Computed minimum direct gaps across crystals that contain molybdenum

The minimum direct gaps of 12 crystals that contain molybdenum were computed in Quantum ESPRESSO at the rev-vdW-DF2 level and are listed here. Unlike the other columns, the mean atomic mass follows directly from the formula.

```
crystal     structure  minimum direct gap (eV)  mean atomic mass (u)
W3MoTe8          Imm2                     0.95                139.02
WMo2Te6          P3m1                     0.97                126.82
W3MoTe4Se4         Cm                     0.99                122.81
MoTeSe             Cm                     0.86                100.84
W3MoSe3S5          Pm                     1.31                 87.06
WMoSeS3            Pm                     1.54                 75.82
W3MoO8           Imm2                     1.33                 64.62
Mo2SeS3            Cm                     1.45                 61.18
Mo2SeS3            Pm                     1.47                 61.18
WMoO6          P2_1/m                     1.97                 46.97
CrMoO6         P2_1/m                     1.70                 30.49
MoF6            Im-3m                     4.23                 29.99
```

Of all entries, MoF6 reaches the largest minimum direct gap (4.23 eV) and MoTeSe the smallest (0.86 eV). Crystals with a larger minimum direct gap mostly have a lower mean atomic mass.

The tendency fails for WMo2Te6 and MoTeSe. Although WMo2Te6 has the larger minimum direct gap, 0.97 eV against 0.86 eV, its mean atomic mass of 126.82 u is higher than the 100.84 u of MoTeSe. The 4 crystals that contain tellurium have a mean minimum direct gap of 0.94 eV, the others one of 1.88 eV.